Volume per atom and density for crystals of space group I-4m2 that contain selenium

We calculated the volume per atom and density of 12 crystals of space group I-4m2 that contain selenium with PBE, using VASP, and the results are listed below. We list the mean atomic mass for reference. It is obtained from the formula alone. Volumes calculated with PBE tend to be slightly larger than measured, which makes the densities come out slightly too low.

| crystal | volume per atom (Å³) | mean atomic mass (u) | density (g/cm³) |
|---|---|---|---|
| Be3Se2S | 16.4 | 36.2 | 3.665 |
| Be3TeSe2 | 19.1 | 52.1 | 4.517 |
| ZnBe2Se3 | 19.4 | 53.4 | 4.581 |
| Be3Te2Se | 20.9 | 60.2 | 4.779 |
| ZnSe | 23.5 | 72.2 | 5.092 |
| MgZn2TeSe2 | 26.6 | 73.4 | 4.576 |
| Cd3SeS2 | 27.4 | 80.1 | 4.844 |
| ZnCd2Se3 | 27.6 | 87.9 | 5.286 |
| Cd3Se2S | 28.6 | 87.9 | 5.104 |
| Cd3Hg2Se5 | 30.3 | 113.3 | 6.221 |
| Cd3Te2Se | 34.2 | 111.9 | 5.430 |
| Ca2Se | 39.8 | 53.0 | 2.211 |

Cd3Hg2Se5 comes out on top in density, at 6.221 g/cm³, while Ca2Se sits at the bottom with 2.211 g/cm³. Crystals with a higher density tend to have a higher mean atomic mass as well, though not in every case. Compare Be3Te2Se with MgZn2TeSe2: Be3Te2Se has a higher density (4.779 g/cm³ versus 4.576 g/cm³), and still its mean atomic mass of 60.2 u is lower than the 73.4 u of MgZn2TeSe2. MgZn2TeSe2 is less dense than Be3Te2Se even though its atoms are heavier. The reason is that they take up more room: 26.6 Å³ per atom against 20.9 Å³. Crystals that contain cadmium (5 of them) have a mean density of 5.377 g/cm³, whereas the other crystals average 4.203 g/cm³.